# Calculated ionisation energy, electron affinity and band gap for films that contain selenium

We ran SCAN calculations in VASP on 17 films that contain selenium, and the table shows the resulting ionisation energy, electron affinity and band gap. The crystal structures used here had been relaxed beforehand with r2SCAN.

| crystal | crystal structure | film | ionisation energy (eV) | electron affinity (eV) | band gap (eV) |
|---|---|---|---|---|---|
| Cs2SeBr6(111) | Fm-3m | 18.5 Å | 6.451 | 4.260 | 2.2 |
| LiInSe2(010) | Pna2_1 | 12.6 Å | 6.305 | 4.061 | 2.2 |
| Cd3SeS2(100) | Imm2 | 8.4 Å | 6.179 | 4.256 | 1.9 |
| InAgSe2(110) | I-42d | 4.3 Å | 6.128 | 3.931 | 2.2 |
| ZrSeS(110) | Imma | 10.7 Å | 6.024 | 5.159 | 0.9 |
| MgSe(001) | rock salt | 8.2 Å | 5.619 | 3.164 | 2.5 |
| Ag3PSe4(100) | Pmn2_1 | 15.7 Å | 5.527 | 4.333 | 1.2 |
| HgSe(110) | zinc blende | 4.3 Å | 5.521 | 4.274 | 1.2 |
| ZnHgTeSe(11-20) | P3m1 | 10.8 Å | 5.515 | 4.529 | 1.0 |
| Cd2HgTe2Se(11-20) | P3m1 | 6.8 Å | 5.449 | 4.225 | 1.2 |
| ZnPbSeS(10-10) | P6_3mc | 10.2 Å | 5.445 | 4.130 | 1.3 |
| MgPbSe2(11-20) | R-3m | 8.1 Å | 5.342 | 3.313 | 2.0 |
| TlCuSe2(110) | I-42d | 8.3 Å | 5.062 | 4.811 | 0.3 |
| Ag4TeSe(010) | Pc | 8.7 Å | 4.996 | 4.267 | 0.7 |
| ZrSiSe(100) | P4/nmm | 7.2 Å | 4.865 | 4.654 | 0.2 |
| PbSe(001) | rock salt | 6.2 Å | 4.601 | 3.082 | 1.5 |
| BaSe(110) | rock salt | 11.6 Å | 3.914 | 2.037 | 1.9 |

The band gap ranges from 0.2 eV for ZrSiSe(100) up to 2.5 eV for MgSe(001). There is a general tendency for the electron affinity to be smaller in crystals whose band gap is larger, with some exceptions. One exception to this is Cs2SeBr6(111), which has a larger band gap than PbSe(001) (2.2 eV against 1.5 eV), yet its electron affinity of 4.260 eV is larger than the 3.082 eV of PbSe(001).